# Calculated effective electron mass, shear modulus and volume per atom for crystals that contain zirconium

We calculate the effective electron mass, shear modulus and volume per atom of 10 crystals that contain zirconium with r2SCAN, using the unnamed plane-wave code, and collect the results below.

```
crystal      structure  electron mass (mₑ)  shear modulus (GPa)  volume per atom (Å³)
La4ZrHf3O14       R-3m                2.63                   93                 14.25
Ba3ZrSn2O9       P-3m1                0.35                  100                 14.34
Ca2ZrTiO6       P4/mmm                0.64                  101                 12.66
ZrSiC2            P3m1                0.75                   36                 13.34
Zr2HfN4          I-42d                0.59                   25                 15.68
Ba3ZrSn2O9      P4/mmm                0.28                  101                 14.36
ZrGeO4           I-4m2                0.59                   59                 12.40
ZrCdN2            P3m1                0.28                   60                 13.90
Zr3TiNi4Ge4      P-43m                0.75                   89                 16.28
ZrHfTiGeO8         I-4                2.33                   56                 10.54
```

Crystals that contain oxygen, 6 in all, average 85 GPa in shear modulus, against 52 GPa for the remainder. The shear modulus gives no useful indication of the effective electron mass here. Calculations of this kind do not show whether all of these crystals can be made, and some of them exist only on paper.